### Maximum zone-centre phonon frequency without LO shift, minimum direct gap, mean nearest-neighbour distance and density of crystals that contain oxygen

The following table contains calculated values: the maximum zone-centre phonon frequency without LO shift, minimum direct gap, mean nearest-neighbour distance and density of 9 crystals that contain oxygen, obtained with RPBE in SIESTA.

```
crystal                    max. phonon at Γ, no LO shift (cm⁻¹)  minimum direct gap (eV)  mean nearest-neighbour distance (Å)  density (g/cm³)
Na2O (Pn-3m)                                              399.4                     0.69                                 2.22              1.5
PbTiO3 (cubic perovskite)                                 453.7                     1.70                                 2.16              7.9
TiO2 (I4_1/amd)                                           588.2                     2.38                                 1.96              3.7
Li5CuSO2 (P4/mmm)                                         631.5                     2.59                                 2.03              2.2
SnO2 (P4_2/nmc)                                           656.8                     0.40                                 2.09              6.7
TaNbAg2O6 (R3)                                            868.5                     2.25                                 2.06              7.5
HfSiO4 (F-43m)                                           1038.9                     5.36                                 1.70              3.2
SiGeO4 (F-43m)                                           1089.5                     3.57                                 1.65              2.3
NbPO5 (P4/nmm)                                           1118.0                     3.36                                 1.61              3.7
```

On the whole, the crystals with the larger mean nearest-neighbour distance are those with the smaller minimum direct gap. HfSiO4 and NbPO5 form an exception: with mean nearest-neighbour distance values of 1.70 Å and 1.61 Å, the minimum direct gap of HfSiO4 (5.36 eV) is larger than that of NbPO5 (3.36 eV). The largest minimum direct gap is found for HfSiO4 and the smallest for SnO2.